**Calculated net spin moment per atom, work function and surface energy of films with (001) faces**

The table below lists the net spin moment per atom, work function and surface energy of 6 films with (001) faces, all calculated with PBE in SIESTA.

```
crystal       crystal structure    film  net moment per atom (μB)  work function (eV)  surface energy (J/m²)
TiFe2O5(001)               Cmcm   5.1 Å                       0.9               5.397                   0.72
FeB(001)                   Cmcm   5.9 Å                       0.8               4.814                   3.15
Cr3Te4(001)                C2/m  18.4 Å                       1.4               4.659                   0.85
Co(001)                     fcc   3.5 Å                       1.8               4.269                   2.77
Co4Ir(001)                 C2/m   5.4 Å                       1.5               4.033                   2.94
Fe(001)                     bcc  21.3 Å                       2.4               3.413                   2.66
```

Crystals with a larger net spin moment per atom tend to have a smaller work function. Among the departures from this tendency is TiFe2O5(001). Its net spin moment per atom of 0.9 μB exceeds the 0.8 μB of FeB(001), whereas its work function (5.397 eV) is larger than the 4.814 eV found for FeB(001).